For 7 single layers, the maximum atomic spin moment, mean nearest-neighbour distance and density of states near the Fermi level given here were computed with PW91, using SIESTA 5.4.2.

```json
[
  {"crystal": "VPtSe2S2", "max. spin moment of an atom (μB)": 1.4, "mean nearest-neighbour distance (Å)": 2.4601, "DOS within 0.2 eV of the Fermi level (states/eV per atom)": 0.38},
  {"crystal": "ZrTiMoS6", "max. spin moment of an atom (μB)": 1.2, "mean nearest-neighbour distance (Å)": 2.4661, "DOS within 0.2 eV of the Fermi level (states/eV per atom)": 0.46},
  {"crystal": "HfVSe2S2", "max. spin moment of an atom (μB)": 1.4, "mean nearest-neighbour distance (Å)": 2.4978, "DOS within 0.2 eV of the Fermi level (states/eV per atom)": 0.47},
  {"crystal": "ZrVSe2S2", "max. spin moment of an atom (μB)": 1.3, "mean nearest-neighbour distance (Å)": 2.5018, "DOS within 0.2 eV of the Fermi level (states/eV per atom)": 0.52},
  {"crystal": "VSnSe2S2", "max. spin moment of an atom (μB)": 1.2, "mean nearest-neighbour distance (Å)": 2.5029, "DOS within 0.2 eV of the Fermi level (states/eV per atom)": 0.52},
  {"crystal": "VSnSe4", "max. spin moment of an atom (μB)": 1.3, "mean nearest-neighbour distance (Å)": 2.5847, "DOS within 0.2 eV of the Fermi level (states/eV per atom)": 0.53},
  {"crystal": "CrBi2Te2S2", "max. spin moment of an atom (μB)": 4.0, "mean nearest-neighbour distance (Å)": 2.8299, "DOS within 0.2 eV of the Fermi level (states/eV per atom)": 0.57}
]
```

The density of states near the Fermi level and the mean nearest-neighbour distance move largely in step, and a larger mean nearest-neighbour distance is found mostly among the crystals whose density of states near the Fermi level is higher. The largest mean nearest-neighbour distance in the set belongs to CrBi2Te2S2 (2.8299 Å), and the smallest belongs to VPtSe2S2 (2.4601 Å).